UPET was used to calculate density and volume per atom at the PET-MAD-S 1.6 level for 14 crystals of space group P-62m, and the table reports the values obtained. Mean atomic masses are obtained from the formulas, not from the calculations.

| crystal | density (g/cm³) | mean atomic mass (u) | volume per atom (Å³) |
|---|---|---|---|
| TaC | 13.15 | 96.48 | 12.179 |
| HfRuP | 11.50 | 103.51 | 14.940 |
| HfGaNi | 11.19 | 102.30 | 15.186 |
| TaNb2N3 | 10.38 | 68.13 | 10.896 |
| NiPdAs | 9.61 | 80.01 | 13.828 |
| Mo2Si | 8.36 | 73.33 | 14.566 |
| CoMoSi | 8.18 | 60.99 | 12.386 |
| Zr3Cu4Ge2 | 7.87 | 74.79 | 15.773 |
| ZrGaNi | 7.78 | 73.21 | 15.634 |
| TiGaNi | 7.16 | 58.76 | 13.632 |
| Zr2Si | 5.86 | 70.18 | 19.888 |
| Sc2Si | 3.26 | 39.33 | 20.049 |
| Mg5Cd | 2.96 | 38.99 | 21.875 |
| K5AgSe3 | 2.74 | 60.03 | 36.335 |

The largest volume per atom in the table belongs to K5AgSe3 (36.335 Å³), the smallest to TaNb2N3 (10.896 Å³). A larger volume per atom is mostly accompanied by a lower density.

Compare HfRuP (volume per atom 14.940 Å³, density 11.50 g/cm³) with CoMoSi (volume per atom 12.386 Å³, density 8.18 g/cm³). Here the crystal with the larger volume per atom has the higher density. Although the atoms of HfRuP occupy more volume than those of CoMoSi, HfRuP has the higher density. Its atoms are heavier on average, at 103.51 u compared with 60.99 u, and this outweighs the larger volume per atom. Going down the group in the series TiGaNi 13.632 Å³, ZrGaNi 15.634 Å³, HfGaNi 15.186 Å³, the volume per atom shows no consistent direction of change. TaC and CoMoSi have nearly the same volume per atom (12.179 Å³ and 12.386 Å³) but clearly different densities (13.15 g/cm³ and 8.18 g/cm³).